### Computed values of Debye temperature, Young's modulus and density for crystals of space group R-3m that contain nitrogen

SevenNet 0.13.0 calculations at the SevenNet-0 level were carried out for 9 crystals of space group R-3m that contain nitrogen, and the resulting Debye temperature, Young's modulus and density are tabulated below.

| crystal | elastic Debye temperature (K) | Young's modulus (GPa) | density (g/cm³) |
|---|---|---|---|
| Zr2Hf3N5 | 431.47 | 256 | 11.0 |
| ZrPbN2 | 321.48 | 136 | 8.9 |
| CrMoN2 | 422.07 | 151 | 7.8 |
| Zr2SN | 408.29 | 153 | 6.2 |
| Sc3InN4 | 590.48 | 227 | 5.4 |
| Sc3GaN4 | 679.08 | 263 | 4.9 |
| Sc6InN7 | 632.33 | 234 | 4.9 |
| YSc4N5 | 674.68 | 258 | 4.6 |
| Sc3AlN4 | 756.89 | 276 | 4.2 |

- The density ranges from 4.2 g/cm³ for Sc3AlN4 to 11.0 g/cm³ for Zr2Hf3N5.
- Crystals with a higher Debye temperature tend to have a lower density.
- This tendency is not followed by Zr2Hf3N5 and Zr2SN. Although Zr2Hf3N5 has the higher Debye temperature (431.47 K against 408.29 K), its density is higher (11.0 g/cm³ against 6.2 g/cm³).
- The 5 crystals that contain scandium have a mean density of 4.8 g/cm³, the others one of 8.5 g/cm³.